Crystals that contain sulfur: volume per atom and maximum zone-centre phonon frequency without LO shift

I ran PBEsol+D3 calculations in SIESTA on 21 crystals that contain sulfur to get their volume per atom and maximum zone-centre phonon frequency without LO shift. The table gives the results. Unlike the other columns, the mean atomic mass needs no calculation, since the formula fixes it.

| crystal | mean atomic mass (u) | volume per atom (Å³) | max. phonon at Γ, no LO shift (cm⁻¹) |
|---|---|---|---|
| Cd2SeS (P4/mmm) | 84.0 | 20.87 | 220.72 |
| CdHgSeS (P3m1) | 106.0 | 25.57 | 283.42 |
| Cd4Te3S (Pmm2) | 108.1 | 30.82 | 278.56 |
| SiPbCS (R3m) | 69.8 | 21.63 | 966.70 |
| AgAuS (Cmcm) | 112.3 | 18.31 | 272.66 |
| Zn3Te2S (I-4m2) | 80.6 | 24.00 | 296.06 |
| Cd2PbS3 (I-4m2) | 88.0 | 27.05 | 292.90 |
| In4TeSe2S (P3m1) | 97.1 | 29.35 | 258.96 |
| SnS2 (CdI2 type) | 60.9 | 21.87 | 338.89 |
| AlAgSeS (I2_12_12_1) | 61.5 | 22.02 | 450.52 |
| Hg2SeS (P3m1) | 128.1 | 26.88 | 290.06 |
| ZnS (P6_3mc) | 48.7 | 19.07 | 363.83 |
| LaAlS3 (R-3c) | 52.4 | 20.03 | 403.67 |
| MgZn3Se2S2 (P3m1) | 55.3 | 21.13 | 386.28 |
| CdAu2SnS4 (I-42m) | 94.2 | 23.17 | 330.74 |
| Zn6Te3SeS2 (P31m) | 76.5 | 23.92 | 328.44 |
| Li2CdSnS4 (I-42m) | 46.7 | 21.68 | 441.19 |
| Hg4Te3S (Pmm2) | 152.2 | 31.29 | 268.50 |
| Mg3Te2S (I-4m2) | 60.0 | 28.76 | 329.16 |
| In2HgS4 (I-4) | 79.8 | 24.21 | 332.29 |
| Al2SeS (R3m) | 41.2 | 22.77 | 488.97 |

SiPbCS has the highest maximum zone-centre phonon frequency without LO shift in the table, 966.70 cm⁻¹, and Cd2SeS the lowest, 220.72 cm⁻¹. There is a tendency for the mean atomic mass to be lower in crystals whose maximum zone-centre phonon frequency without LO shift is higher, but it does not hold for every pair. Compare SiPbCS with ZnS: the first has the higher maximum zone-centre phonon frequency without LO shift (966.70 cm⁻¹ against 363.83 cm⁻¹) and still the higher mean atomic mass (69.8 u against 48.7 u).